**Calculated maximum atomic spin moments of crystals that contain bismuth**

We calculated the maximum atomic spin moments of 8 crystals that contain bismuth with r2SCAN in the unnamed code and give the results in the table. Structural relaxation was done first, with PBE, and the calculations here were run on the resulting structures. The mean atomic mass needs no calculation of the crystal. It is fixed by the chemical formula.

```
crystal                max. spin moment of an atom (μB)  mean atomic mass (u)
DyPtBi (half-Heusler)                               4.8                   189
BaMnBiSb (I4/mmm)                                   4.2                   131
BaMnBiAs (I4/mmm)                                   4.0                   119
CaMnBiAs (I4/mmm)                                   3.9                    95
BaMnBiP (I4/mmm)                                    3.9                   108
Zr3Mn3Bi2 (R32)                                     3.6                   107
Mn3Ni3BiP2 (P-6)                                    3.5                    68
Cs4VBiCl12 (R-3m)                                   0.6                    68
```

Crystals with a larger maximum atomic spin moment mostly have a higher mean atomic mass as well, though not in every case. This does not hold for CaMnBiAs against Zr3Mn3Bi2. With 3.9 μB its maximum atomic spin moment is larger than the 3.6 μB of Zr3Mn3Bi2, but its mean atomic mass is lower: 95 u compared with 107 u. The maximum atomic spin moment ranges from 0.6 μB for Cs4VBiCl12 up to 4.8 μB for DyPtBi.